Computed volume per atom, minimum optical phonon frequency, maximum zone-centre phonon frequency without LO shift and density for crystals of space group Pm

Below are volume per atom, minimum optical phonon frequency, maximum zone-centre phonon frequency without LO shift and density of 13 crystals of space group Pm, calculated with PET-OMat-S using UPET.

```
crystal,volume per atom (Å³),min. optical phonon at Γ (cm⁻¹),"max. phonon at Γ, no LO shift (cm⁻¹)",density (g/cm³)
Co2Pd3Pt2Si,14.028,81.1,244,12.657
NiPtGe,14.372,33.0,294,12.571
Hf2Nb2CN3,11.566,109.7,682,10.711
W4Si7Ge,13.882,128.3,419,10.014
CoNi2PtB4,8.719,128.8,706,9.872
NiPd3Ge4,15.916,82.2,238,8.718
Co3PdGe4,14.097,97.1,292,8.448
Pd7IrSi6Ge2,15.380,61.4,373,8.441
MnFe2CoB4,8.022,196.4,745,6.955
GaIn5Sb6,35.448,25.4,185,5.365
MgCdCo2O4,13.364,62.5,517,4.948
AlGa3SbAs3,25.305,46.4,340,4.779
NbBiTe5,52.513,-84.3,277,4.246
```

Crystals with a larger volume per atom mostly have a lower minimum optical phonon frequency. One exception is Co3PdGe4. Its volume per atom is larger than that of MgCdCo2O4 (14.097 Å³ vs 13.364 Å³), but its minimum optical phonon frequency is higher (97.1 cm⁻¹ vs 62.5 cm⁻¹). A further case is NiPd3Ge4, whose volume per atom of 15.916 Å³ is larger than the 14.372 Å³ of NiPtGe, even though its minimum optical phonon frequency of 82.2 cm⁻¹ is higher than the 33.0 cm⁻¹ of NiPtGe. NbBiTe5 tops the table in volume per atom with 52.513 Å³, while MnFe2CoB4 sits at the bottom with 8.022 Å³.

The negative values here mark imaginary phonon frequencies, and those mean the structure isn't stable in this form.